For 9 point defects in crystals that contain arsenic, the table gives the distance to the site's neighbours and change in volume per atom as obtained from r2SCAN calculations carried out with GPAW 26.7.0.

| crystal | crystal structure | defect | mean distance to neighbours (Å) | change in volume (%) |
|---|---|---|---|---|
| NiRhAs | P4/nmm | 25% Zn | 2.50 | -0.69 |
| Al2In2AsP3 | Pm | Te-doped, cell of 32 atoms | 2.76 | 1.71 |
| Al3Ga3As4P2 | P3m1 | Si-doped, cell of 36 atoms | 2.35 | -0.18 |
| In3AsPN | P3m1 | 16.7% Sn | 2.60 | 1.73 |
| Ga5SbAs4 | R3m | Pb-doped, cell of 30 atoms | 2.74 | 3.31 |
| Al2GaIn3Sb3As3 | Cm | 16.7% Ge | 2.60 | -0.97 |
| Al3Ga4As7 | R3m | Bi-doped, cell of 42 atoms | 2.65 | 1.57 |
| Al5InAs6 | Cm | Sn-doped, cell of 24 atoms | 2.66 | 2.49 |
| BaRh2As2 | I4/mmm | Cs-doped, cell of 25 atoms | 3.76 | 1.79 |

There is a general tendency in the table for the distance to the site's neighbours to be larger when the change in volume per atom is larger. The trend does not hold for Si-doped Al3Ga3As4P2 and Al2GaIn3Sb3As3 with 16.7% Ge. With -0.18 %, Si-doped Al3Ga3As4P2 has the larger change in volume per atom (against -0.97 % for Al2GaIn3Sb3As3 with 16.7% Ge), but its distance to the site's neighbours is smaller: 2.35 Å against 2.60 Å. The distance to the site's neighbours ranges from 2.35 Å for Si-doped Al3Ga3As4P2 to 3.76 Å for Cs-doped BaRh2As2.